We calculated the lattice parameter a and density of 11 crystals of space group P-62m that contain arsenic with PBEsol, using VASP, and collected the results in this table. Unlike the other columns, the mean atomic mass is simply worked out from each formula.

```
crystal         a (Å)  density (g/cm³)  mean atomic mass (u)
Cs6YSc2As3Se3  7.9468            3.975                    96
CaHgAs         7.6177            7.413                   105
Hf3As2S3       7.0947            8.220                    98
Re3As2S3       6.9431           10.577                   101
CaCuAs         6.7463            5.411                    60
Pd2As          6.6749           10.446                    96
ZrRuAs         6.5580            9.188                    89
MnRuAs         6.4538            8.973                    77
MnFeAs         6.2083            8.245                    62
Ni2As          6.0437            8.805                    64
V6As5P         5.5473            6.851                    59
```

Crystals with a higher mean atomic mass tend to have a larger lattice parameter a as well. MnRuAs and CaCuAs go against the trend. With 77 u against 60 u, MnRuAs has the higher mean atomic mass, yet its lattice parameter a of 6.4538 Å is smaller than the 6.7463 Å of CaCuAs.